Values of Poisson's ratio, maximum zone-centre phonon frequency without LO shift and minimum optical phonon frequency were computed with WC in SIESTA 5.4.2 for 7 crystals of four elements. They are listed below.

```
crystal	Poisson's ratio	max. phonon at Γ, no LO shift (cm⁻¹)	min. optical phonon at Γ (cm⁻¹)
SnPbSeS (R3m)	0.264	188.33	61.9
Al2GaInSe6 (R3)	0.308	298.50	73.0
Zn4TeSe2S (Pmm2)	0.324	307.01	44.7
AlIn2SbAs2 (Imm2)	0.285	337.28	51.3
Ga3CuP2Se2 (P-4m2)	0.290	363.48	53.0
Cu2HgSiSe4 (I-42m)	0.373	399.56	29.1
GaInCu2O4 (P-3m1)	0.378	728.54	37.9
```

The highest Poisson's ratio in the table is that of GaInCu2O4, 0.378, and the lowest is that of SnPbSeS, 0.264. For most crystals in the table, a higher minimum optical phonon frequency corresponds to a lower Poisson's ratio. This does not hold for Al2GaInSe6 and AlIn2SbAs2: Al2GaInSe6 has the higher minimum optical phonon frequency of the two, 73.0 cm⁻¹ compared with 51.3 cm⁻¹, while its Poisson's ratio of 0.308 is higher than the 0.285 of AlIn2SbAs2.